## Tellurium vacancies in crystals that contain tellurium, calculated defect formation energy and gap between filled and empty levels

For 9 tellurium vacancies in crystals that contain tellurium, the defect formation energy and gap between filled and empty levels were calculated with PBE in VASP. The values are given below.

```
crystal    crystal structure                                                       defect  defect formation energy (eV)  gap between filled and empty levels (eV)
Mg5Te3Se2               C2/m                   Te vacancy (site 2 of 2), cell of 39 atoms                           2.8                                     0.000
SnBiSbTe4                  –  Te vacancy (next to 3 Sb and 3 Sn), sheet, cell of 27 atoms                           1.9                                     0.109
Sb6Te8Se                  Cm                   Te vacancy (site 2 of 8), cell of 29 atoms                           1.4                                     0.184
GeSb2Te4                   –  Te vacancy (next to 3 Ge and 3 Sb), sheet, cell of 27 atoms                           1.5                                     0.281
Cs2Te3                Cmc2_1                   Te vacancy (7-fold site), cell of 29 atoms                          -0.7                                     0.478
MgCd3Te4                P3m1                   Te vacancy (site 2 of 4), cell of 31 atoms                           2.4                                     0.905
MgZnTe2                 P3m1                  Te vacancy (next to 4 Zn), cell of 31 atoms                           2.8                                     1.010
Sb4Te3S3                   –            Te vacancy (6-fold site), sheet, cell of 19 atoms                           1.1                                     1.040
TeO2                P4_32_12                                 Te vacancy, cell of 23 atoms                           5.2                                     1.270
```

The defect formation energy of the Te vacancy in TeO2, 5.2 eV, is the highest defect formation energy in the table. At the other end stands the Te vacancy in Cs2Te3 with -0.7 eV. Sorting by the gap between filled and empty levels gives no clear ordering of the defect formation energy. The energies listed are for neutral defects, with the pure elements as the source and sink of the exchanged atoms.